# Table of mean nearest-neighbour distance, band gap and ionisation energy for films with (111) faces that contain fluorine

Here we look at 8 films with (111) faces that contain fluorine. Their mean nearest-neighbour distance, band gap and ionisation energy were calculated with PBEsol in VASP and are given in the table.

```
crystal,crystal structure,film,mean nearest-neighbour distance (Å),band gap (eV),ionisation energy (eV)
Si3F(111),–,"9 Å, H-capped, F at the surface",1.984,0.761,6.6
Ge4F(111),–,"13 Å, H-capped, F at the surface",2.168,0.162,7.0
CaF2(111),fluorite,15.6 Å,2.344,6.838,8.1
SnF2(111),fluorite,10.0 Å,2.386,2.988,5.7
Ca3Cl2F4(111),–,"9 Å, Cl at the surface",2.420,5.607,8.5
Ca3Br2F4(111),–,"9 Å, Br at the surface",2.453,4.332,7.5
SrF2(111),fluorite,13.3 Å,2.483,6.486,7.7
PbF2(111),fluorite,3.4 Å,2.537,3.530,6.7
```

As a rule of thumb for this table, the ionisation energy is higher in crystals whose band gap is larger. SnF2(111) and Ge4F(111) go against this. Although SnF2(111) has the larger band gap of the two, 2.988 eV against 0.162 eV, its ionisation energy is lower, 5.7 eV against 7.0 eV. Taking only the 3 crystals that contain calcium, we get a mean ionisation energy of 8.0 eV. The other crystals give 6.7 eV.